# Mean nearest-neighbour distance and density in crystals of space group P4/mmm, calculated values

Calculated data: mean nearest-neighbour distance and density of 8 crystals of space group P4/mmm. Method: r2SCAN. Program: VASP. The mean atomic mass is not a calculated result. It follows from the formula.

```
crystal     mean nearest-neighbour distance (Å)  mean atomic mass (u)  density (g/cm³)
CaMgF4                                     2.21                 23.40             3.33
La2GaBiBr3                                 2.99                113.75             5.55
LiInO                                      2.15                 45.92             5.73
La2MgGeO6                                  2.04                 47.07             6.74
TiInN2                                     2.22                 47.68             7.02
BaCaTa2O6                                  2.18                 63.53             7.96
BaHfSnPbO6                                 2.22                 73.77             8.73
TaAl                                       2.82                103.97            10.41
```

There is a tendency here. Crystals with a larger mean nearest-neighbour distance usually have a higher mean atomic mass. CaMgF4 goes against this: its mean nearest-neighbour distance is larger than that of La2MgGeO6 (2.21 Å against 2.04 Å), yet its mean atomic mass is lower (23.40 u against 47.07 u). La2GaBiBr3 has the largest mean nearest-neighbour distance in the table, 2.99 Å. La2MgGeO6 has the smallest mean nearest-neighbour distance, 2.04 Å. The mean nearest-neighbour distance is almost equal for CaMgF4 (2.21 Å) and BaHfSnPbO6 (2.22 Å). The mean atomic mass is not: 23.40 u against 73.77 u.